## Point defects in crystals that contain cobalt: computed maximum atomic spin moment and distance to the site's neighbours

The table below lists the maximum atomic spin moment and distance to the site's neighbours of 17 point defects in crystals that contain cobalt, calculated with PBE in GPAW 26.7.0.

```
crystal    crystal structure                                                               defect  max. spin moment of an atom (μB)  mean distance to neighbours (Å)
Co3Sn2S2                R-3m                                           Bi-doped, cell of 28 atoms                               0.5                            2.739
Co2Rh                  P-6m2                                                             4.17% Au                               2.0                            2.654
Fe5CoRh4                P4/m                                                               20% Pt                               3.0                            2.755
Fe5Co                  P-3m1                     20% Cu, −0.8% biaxial strain in the (0001) plane                               2.2                            2.532
AlFeCo2               P4/mmm                                                               25% Ge                               2.9                            2.488
Co3Cu                  P-6m2                                                             16.7% Ni                               1.7                            2.488
Li2CoCl4                Cmmm                                           Cu-doped, cell of 28 atoms                               2.5                            2.496
Fe9Co7                 Pm-3m                                           Al-doped, cell of 32 atoms                               2.8                            2.517
Hf4Co7Ge6              Im-3m                                                             12.5% Nb                               0.3                            2.774
CoSi                      R3                      25% Fe, +1.6% biaxial strain in the (111) plane                               0.4                            2.550
Co2B                  I4/mcm                                                               25% Pd                               1.1                            2.550
GaCo               CsCl type                                           Ru-doped, cell of 32 atoms                               1.5                            2.535
AlCo                  P4/mmm  Ge-doped, −0.5% biaxial strain in the (001) plane, cell of 32 atoms                               0.1                            2.450
Mn3Co3Ge2               Amm2                                                               25% Zn                               2.0                            2.572
CoSi2               fluorite                                           Mn-doped, cell of 24 atoms                               1.3                            2.361
Co                  P6_3/mmc                                                               25% Fe                               2.4                            2.526
Co2Pd                 I4/mmm                                                               20% Ni                               1.8                            2.603
```

Within this table, maximum atomic spin moment cannot be predicted from distance to the site's neighbours in any evident way. In terms of distance to the site's neighbours, Hf4Co7Ge6 with 12.5% Nb comes out on top with 2.774 Å, and Mn-doped CoSi2 at the bottom with 2.361 Å.